Lattice parameter b, lattice parameter a and minimum optical phonon frequency of crystals of space group Immm, a worked exercise

Here 10 crystals of space group Immm are set out with their lattice parameter b, lattice parameter a and minimum optical phonon frequency. None of these figures is measured: each was computed with HISS in the unnamed plane-wave code.

| crystal | b (Å) | a (Å) | min. optical phonon at Γ (cm⁻¹) |
|---|---|---|---|
| Nb2CoSi2 | 4.989 | 3.54 | 128.51 |
| HfTi2C3 | 4.432 | 3.12 | 211.44 |
| TaAl2N3O | 4.147 | 3.77 | -517.48 |
| Y2TaN3O | 3.961 | 3.86 | -205.47 |
| La2TaN3O | 4.038 | 3.97 | -135.01 |
| Au2Pt | 4.060 | 2.85 | 84.34 |
| Ti2VC3 | 4.216 | 2.98 | 233.44 |
| PtRh2 | 3.818 | 2.69 | 129.51 |
| Nb2NiSi2 | 5.002 | 3.60 | 122.21 |
| PtRu2 | 3.759 | 2.68 | 133.36 |

As a general tendency, where the lattice parameter a is larger, the minimum optical phonon frequency is lower. This does not hold for every pair. Although the lattice parameter a of Nb2CoSi2 (3.54 Å) is larger than that of Au2Pt (2.85 Å), the minimum optical phonon frequency of Nb2CoSi2 is higher: 128.51 cm⁻¹ against 84.34 cm⁻¹. Of all the crystals listed, Ti2VC3 has the highest minimum optical phonon frequency (233.44 cm⁻¹) and TaAl2N3O the lowest (-517.48 cm⁻¹).

Before going further, check the phonon frequencies in the table for negative values. By convention these denote imaginary frequencies, which show that the structure is not stable as it stands.